## Exercise: comparing minimum direct gap, ionisation energy and electron affinity across sheets that contain tin

The table below lists the minimum direct gap, ionisation energy and electron affinity of 11 sheets that contain tin, all calculated with HSE06 in VASP. Before these calculations, the crystal structures had been relaxed with PBE.

\begin{tabular}{lrrr}
\hline
crystal & minimum direct gap (eV) & ionisation energy (eV) & electron affinity (eV) \\
\hline
PtSnTe4 & 0.94 & 5.235 & 4.840 \\
ZnSnI4 & 2.54 & 6.073 & 3.701 \\
PtSnSe4 & 1.93 & 6.104 & 4.542 \\
CdSnI4 & 2.93 & 6.317 & 3.590 \\
SnPbI4 & 3.22 & 6.605 & 3.793 \\
PtSnS4 & 2.64 & 6.807 & 4.635 \\
Hf2SnSeS5 & 2.12 & 6.882 & 5.271 \\
ZrTiSnS6 & 1.84 & 7.028 & 5.727 \\
GeSn2S6 & 2.37 & 7.270 & 5.177 \\
SnS2 & 2.64 & 7.421 & 5.051 \\
ZrSn2S6 & 1.92 & 7.540 & 5.702 \\
\hline
\end{tabular}

The largest electron affinity in the table belongs to ZrTiSnS6 (5.727 eV). The smallest belongs to CdSnI4 (3.590 eV). In most rows, the ionisation energy is higher when the electron affinity is larger. This is a tendency rather than a strict rule.

Compare PtSnTe4 and CdSnI4. PtSnTe4 has the larger electron affinity, 4.840 eV against 3.590 eV. But its ionisation energy, 5.235 eV, is lower than the 6.317 eV of CdSnI4. If we pick out the 3 crystals that contain iodine, their mean electron affinity is 3.695 eV, compared with 5.118 eV for the remaining ones.